## Minimum direct gaps computed for a set of crystals that contain zinc

Calculations with HSE06@PBE in GPAW gave the minimum direct gaps of the 16 crystals that contain zinc listed here. All structures used here had been relaxed beforehand with PBE. The mean atomic mass required no calculation. It was determined from the formula of each crystal.

| crystal | structure | mean atomic mass (u) | minimum direct gap (eV) |
|---|---|---|---|
| Zn2Hg2SeS3 | Pmm2 | 88 | 1.18 |
| Zn3Cd5Te8 | Cm | 111 | 1.38 |
| ZnCdSe2 | Pmc2_1 | 84 | 1.62 |
| Zn6Hg2SeS7 | P3m1 | 69 | 1.69 |
| MgZn2CdTe4 | Pm | 97 | 1.92 |
| MgZn2CdSe4 | P-42m | 73 | 2.10 |
| ZnSn5O6 | Cm | 63 | 2.39 |
| CdZnS2 | I-42d | 60 | 2.40 |
| Zn2SeS | P-4m2 | 60 | 2.51 |
| ZnBeCdS3 | P3m1 | 47 | 2.77 |
| Zn3SiO5 | R3m | 34 | 2.98 |
| MgZnO2 | Pmc2_1 | 30 | 3.74 |
| Mg3ZnO4 | Pmmm | 25 | 5.13 |
| Zn3CdF8 | Pm-3m | 38 | 5.22 |
| ZnP2O6 | C2/c | 25 | 6.57 |
| CaZnF4 | I4_1/a | 30 | 7.46 |

Of all entries, the minimum direct gap of CaZnF4 was largest (7.46 eV), and that of Zn2Hg2SeS3 was smallest (1.18 eV). A higher mean atomic mass generally went together with a smaller minimum direct gap. MgZn2CdTe4 and ZnCdSe2 did not follow this tendency. MgZn2CdTe4 had the higher mean atomic mass of the two (97 u against 84 u), but its minimum direct gap of 1.92 eV was larger than the 1.62 eV of ZnCdSe2. Of the entries, 5 contain selenium. Their mean minimum direct gap was 1.82 eV, compared with 3.81 eV for the others.